Calculated minimum direct gaps of crystals of four elements

Below are 17 crystals of four elements with their minimum direct gaps, calculated with HSE06@PBE using GPAW. All structures had been relaxed with PBEsol before these calculations. The mean atomic mass is set by the formula alone, not by the calculations.

```
crystal      structure  minimum direct gap (eV)  mean atomic mass (u)
Sr2Ca2Bi2O        Imm2                      1.7                    98
Al2GaIn2Sb5         C2                      1.2                    96
CdSnSeS            R3m                      1.7                    86
MgZnCd2Se4        P3m1                      1.9                    79
Ga2In2As3P          Pm                      0.8                    78
Ba2In2HgO6        R-3m                      1.6                    73
Zn2CdSe2S        I-4m2                      2.1                    72
KHgAs3O6            R3                      3.0                    51
Ga2InBP4            Pm                      1.1                    49
MgCdSn2O6           R3                      3.4                    47
SiGe2PbO8         Cmmm                      2.5                    42
CaMg2CdS4           Cm                      3.6                    41
Zn2AlInO5     P6_3/mmc                      3.5                    39
Zr2SiGeO8         Pmm2                      3.2                    34
Na2ZnGeO4       C222_1                      4.6                    31
CaMgGe2O6          R-3                      5.7                    31
LiP2HO6            R32                      5.2                    17
```

As a rule, a higher mean atomic mass comes with a smaller minimum direct gap here, with some exceptions. MgZnCd2Se4 and Ga2InBP4 run the other way. The mean atomic mass of MgZnCd2Se4, at 79 u, is higher than the 49 u of Ga2InBP4, yet the minimum direct gap of MgZnCd2Se4 is larger, at 1.9 eV against 1.1 eV.

Crystals that contain gallium (3 of them) average 1.0 eV in minimum direct gap, against 3.1 eV for the remainder. CaMgGe2O6 has the largest minimum direct gap in the table, at 5.7 eV. Ga2In2As3P has the smallest minimum direct gap, at 0.8 eV.